**Ionisation energy and minimum direct gap in a set of films with (11-20) faces**

Using the unnamed code with HSE06, the ionisation energy and minimum direct gap of 14 films with (11-20) faces were calculated, and they are listed in the following table. The crystal structures had been relaxed with r2SCAN before these calculations.

```
crystal             crystal structure             film  ionisation energy (eV)  minimum direct gap (eV)
MgMoN2(11-20)                P6_3/mmc            5.8 Å                    3.53                      0.4
LiNbO2(11-20)                P6_3/mmc            5.7 Å                    3.05                      0.7
ScInN2(11-20)                    R-3m            8.2 Å                    4.31                      0.9
SrCaCu2P2(11-20)                P-3m1            8.0 Å                    3.70                      1.3
GaInAs2(11-20)                    R3m           12.5 Å                    5.26                      1.4
Sc2BiP(11-20)                P6_3/mmc            3.8 Å                    5.84                      1.4
HgGeS(11-20)                     P3m1           10.7 Å                    5.42                      1.6
ScInCu2O4(11-20)                P-3m1            4.9 Å                    4.88                      1.7
MgZn2N2(11-20)                  P-3m1            6.6 Å                    4.97                      1.9
CuSiAsS(11-20)                    R3m            3.8 Å                    5.83                      2.0
Al3InBAs5(11-20)                  R3m            3.9 Å                    5.74                      2.3
MgZn2Cd2Te5(11-20)                R3m            6.7 Å                    5.83                      2.6
Si2GeSn(11-20)                    R3m  4.1 Å, H-capped                    5.39                      2.7
Zn3Hg2SeS4(11-20)                 R3m            4.0 Å                    6.39                      2.9
```

The minimum direct gap of Zn3Hg2SeS4(11-20), 2.9 eV, is the largest value in the table, and that of MgMoN2(11-20), 0.4 eV, is the smallest. As a tendency, the ionisation energy increases with the minimum direct gap, so crystals with a larger minimum direct gap mostly show a higher ionisation energy. Si2GeSn(11-20) goes against this tendency: its minimum direct gap is larger than that of Sc2BiP(11-20) (2.7 eV against 1.4 eV), yet its ionisation energy is lower (5.39 eV against 5.84 eV). The 3 crystals that contain zinc have a mean minimum direct gap of 2.5 eV, while the others have one of 1.5 eV.